# Table of change in volume per atom, distance to the site's neighbours and maximum gap near the Fermi level for silicon-doped crystals

This table collects the calculated change in volume per atom, distance to the site's neighbours and maximum gap near the Fermi level of 8 silicon-doped crystals. All values come from GFN1-xTB calculations carried out in tblite.

| crystal | crystal structure | defect | change in volume (%) | mean distance to neighbours (Å) | max. gap near the Fermi level (eV) |
|---|---|---|---|---|---|
| BP | I-4m2 | Si-doped, +1.6% biaxial strain in the (001) plane, cell of 32 atoms | 0.40 | 1.99 | 1.82 |
| B6AsP5 | Cm | Si-doped, cell of 36 atoms | 0.76 | 1.98 | 1.80 |
| C | diamond | Si-doped, cell of 32 atoms | 5.87 | 1.76 | 5.72 |
| Ge3C5 | P-43m | Si-doped, cell of 64 atoms | -0.32 | 1.92 | 2.36 |
| B3AsP2 | Pmm2 | Si-doped, cell of 24 atoms | 4.89 | 2.22 | 1.41 |
| Ge | P4_32_12 | Si-doped, cell of 24 atoms | -0.42 | 2.49 | 0.58 |
| GaB5As6 | Cm | Si-doped, cell of 36 atoms | -0.18 | 2.01 | 0.67 |
| BN | P-6m2 | Si-doped, cell of 36 atoms | -0.84 | 1.72 | 3.68 |

- Crystals with a larger maximum gap near the Fermi level tend to have a smaller distance to the site's neighbours.
- The tendency does not hold for Si-doped BP and Si-doped B6AsP5. Here the crystal with the larger maximum gap near the Fermi level, Si-doped BP (1.82 eV against 1.80 eV), has the larger distance to the site's neighbours (1.99 Å against 1.98 Å).
- The distance to the site's neighbours ranges from 1.72 Å for Si-doped BN to 2.49 Å for Si-doped Ge.